This page lists the density and volume per atom of 12 crystals that contain strontium. I calculated all values with PBEsol in GPAW.

```
crystal,structure,density (g/cm³),volume per atom (Å³)
Na2SrSiS4,P-42_1m,2.2,27.157
SrCaH4,P4/nmm,2.5,14.502
Sr2SeS,P4/mmm,4.2,28.270
Sr4BiSb,Fmm2,5.1,37.069
Sr2Pb,Pnma,5.6,37.613
BaSrO2,R-3m,5.6,18.910
SrSnO3,R-3,5.8,14.622
SrHgF3,R3c,6.1,18.793
SrBi2O6,P-31m,7.0,15.947
Sr2CaHg3,P-3m1,7.8,28.929
SrPdPt,Imma,11.0,19.573
SrPdPt4,P-6m2,14.8,18.245
```

Volume per atom ranges from 14.502 Å³ for SrCaH4 up to 37.613 Å³ for Sr2Pb. Density does not follow volume per atom in any obvious way in these data.

Density is the mean atomic mass divided by the volume per atom. With mass in u and volume in Å³, multiplying by 1.6605 gives g/cm³. Averaged over the 3 crystals that contain oxygen, the volume per atom is 16.493 Å³, against 25.572 Å³ for the rest.